**C-axis lattice thermal conductivity at 300 K and minimum optical phonon frequency of crystals with the wurtzite structure**

The c-axis lattice thermal conductivity at 300 K and minimum optical phonon frequency shown for these 8 crystals with the wurtzite structure come from PET-OMAD-S calculations run in UPET.

```
crystal  c-axis lattice thermal conductivity at 300 K (W/(m K))  min. optical phonon at Γ (cm⁻¹)
CdTe                                                       5.70                             27.6
BeO                                                      343.99                            299.5
CdS                                                       16.18                             41.0
CdSe                                                       8.67                             31.8
SiC                                                      414.52                            256.7
BN                                                       632.34                            446.4
AlAs                                                      58.04                             63.2
GaAs                                                      25.86                             51.7
```

A higher minimum optical phonon frequency mostly goes with a higher c-axis lattice thermal conductivity at 300 K. One exception is BeO. It has a higher minimum optical phonon frequency than SiC, 299.5 cm⁻¹ against 256.7 cm⁻¹, but a lower c-axis lattice thermal conductivity at 300 K, 343.99 W/(m K) against 414.52 W/(m K).

Averaged over the 3 crystals that contain cadmium, the minimum optical phonon frequency is 33.5 cm⁻¹, against 223.5 cm⁻¹ for the rest. With one element replaced by the next in its group, the minimum optical phonon frequency drops each time: CdS 41.0 cm⁻¹, CdSe 31.8 cm⁻¹, CdTe 27.6 cm⁻¹. At 446.4 cm⁻¹, the minimum optical phonon frequency of BN is the highest in the table. That of CdTe, at 27.6 cm⁻¹, is the lowest.